## Calculated maximum zone-centre phonon frequency without LO shift, mean nearest-neighbour distance and Fermi velocity for crystals of space group R-3m

In this experiment 6 crystals of space group R-3m were calculated with PBE+D3(BJ) in GPAW 26.7.0, and their maximum zone-centre phonon frequency without LO shift, mean nearest-neighbour distance and Fermi velocity are set out below.

| crystal | max. phonon at Γ, no LO shift (cm⁻¹) | mean nearest-neighbour distance (Å) | mean Fermi velocity (×10⁵ m/s) |
|---|---|---|---|
| Ca2N | 407.60 | 2.413 | 4.42 |
| NbS2 | 403.73 | 2.466 | 4.56 |
| NbSe2 | 313.28 | 2.594 | 4.76 |
| TaSe2 | 269.35 | 2.595 | 5.33 |
| Ca2P | 259.55 | 2.812 | 2.79 |
| TaTe2 | 220.94 | 2.785 | 5.06 |

Ca2P shows the largest mean nearest-neighbour distance in the table (2.812 Å), Ca2N the smallest (2.413 Å). On the whole, the maximum zone-centre phonon frequency without LO shift is lower where the mean nearest-neighbour distance is larger. The tendency fails for Ca2P relative to TaTe2: the mean nearest-neighbour distance is larger for Ca2P (2.812 Å, as against 2.785 Å), whereas the maximum zone-centre phonon frequency without LO shift is higher (259.55 cm⁻¹, as against 220.94 cm⁻¹).